This entry holds the lattice parameter c and Fermi velocity of 15 crystals of space group R-3m that contain nitrogen, as calculated with LDA in SIESTA.

| crystal | c (Å) | mean Fermi velocity (×10⁵ m/s) |
|---|---|---|
| Ca2N | 18.569 | 4.700 |
| Zr2SN | 17.606 | 5.918 |
| Hf2NO | 15.369 | 7.655 |
| ScHfN2 | 15.413 | 8.973 |
| Zr2CN | 15.927 | 8.354 |
| ZrTiN2 | 15.096 | 7.056 |
| TiSnN2 | 17.436 | 2.781 |
| Ta2N | 15.130 | 4.379 |
| Cd2NF | 16.265 | 2.473 |
| Zr2SeN | 18.291 | 5.162 |
| W2N | 14.933 | 4.169 |
| Zr2NO | 15.685 | 7.516 |
| Ru2N | 15.104 | 4.725 |
| RuMoN2 | 13.244 | 4.744 |
| Mo2N | 14.726 | 4.209 |

Across these crystals, the lattice parameter c does not follow the Fermi velocity in any obvious way. Although Ca2N and RuMoN2 share nearly the same Fermi velocity (4.700 ×10⁵ m/s, 4.744 ×10⁵ m/s), they differ clearly in lattice parameter c (18.569 Å, 13.244 Å).

Taking the 5 crystals that contain zirconium separately, their mean Fermi velocity comes to 6.801 ×10⁵ m/s, while the others average 4.881 ×10⁵ m/s. Of all entries, ScHfN2 shows the highest Fermi velocity (8.973 ×10⁵ m/s) and Cd2NF the lowest (2.473 ×10⁵ m/s).